The volume per atom and entropy at 298 K in this table belong to 7 crystals of two elements and result from calculations with r2SCAN in VASP.

| crystal | structure | volume per atom (Å³) | entropy at 298 K (J/(K·mol of atoms)) |
|---|---|---|---|
| Al2O3 | C2/m | 9.35 | 11.2 |
| TiO2 | I4_1/amd | 11.47 | 16.6 |
| CrSi2 | P6_222 | 11.59 | 16.9 |
| CaF2 | fluorite | 13.50 | 22.2 |
| MnFe | P4/mmm | 10.17 | 27.9 |
| TaAl | Cmmm | 16.55 | 29.0 |
| HgSe | P3_221 | 27.84 | 50.3 |

You can see a tendency for the volume per atom to be larger where the entropy at 298 K is higher. MnFe does not fit this tendency: its entropy at 298 K is higher than that of CrSi2 (27.9 J/(K·mol of atoms) against 16.9 J/(K·mol of atoms)), yet its volume per atom is smaller, 10.17 Å³ against 11.59 Å³.